Calculated volume per atom and density for crystals of two elements

What follows is a table of volume per atom and density for 19 crystals of two elements, computed with optB86b-vdW in VASP. I should add that the mean atomic mass was not calculated in the runs. You get it from the formula alone.

```
crystal    structure  mean atomic mass (u)  volume per atom (Å³)  density (g/cm³)
BN          P6_3/mmc                    12                   8.8              2.3
BN               R3m                    12                   8.8              2.3
GeH            P-3m1                    37                  17.6              3.5
BaO2          I4/mmm                    56                  16.8              5.6
SiSe2           Ibam                    62                  27.7              3.7
SiSe2       fluorite                    62                  21.5              4.8
AlRu       CsCl type                    64                  13.4              8.0
GaAs        wurtzite                    72                  23.2              5.2
GaAs     zinc blende                    72                  23.2              5.2
ZrSe2      CdI2 type                    83                  25.2              5.5
PtS2       CdI2 type                    86                  18.2              7.9
GaSb     zinc blende                    96                  29.3              5.4
SnSe            Pnma                    99                  27.0              6.1
TaSe2      CdI2 type                   113                  21.8              8.6
PdTe2      CdI2 type                   121                  24.6              8.1
InTe          I4/mcm                   121                  31.9              6.3
HgSe     zinc blende                   140                  29.9              7.8
HfTe2      CdI2 type                   145                  29.7              8.1
PtTe2      CdI2 type                   150                  25.0             10.0
```

The volume per atom is almost identical for ZrSe2 and PtTe2, at 25.2 Å³ and 25.0 Å³. Their mean atomic mass is not: 83 u for ZrSe2 and 150 u for PtTe2. On the whole, the mean atomic mass goes up with the volume per atom: where the volume per atom is larger, the mean atomic mass is mostly higher too. An example that does not fit is SiSe2 (Ibam), whose volume per atom of 27.7 Å³ is larger than the 21.8 Å³ of TaSe2, while its mean atomic mass, at 62 u, is lower than the 113 u of TaSe2. The 4 crystals that contain tellurium have a mean volume per atom of 27.8 Å³, the others one of 20.8 Å³.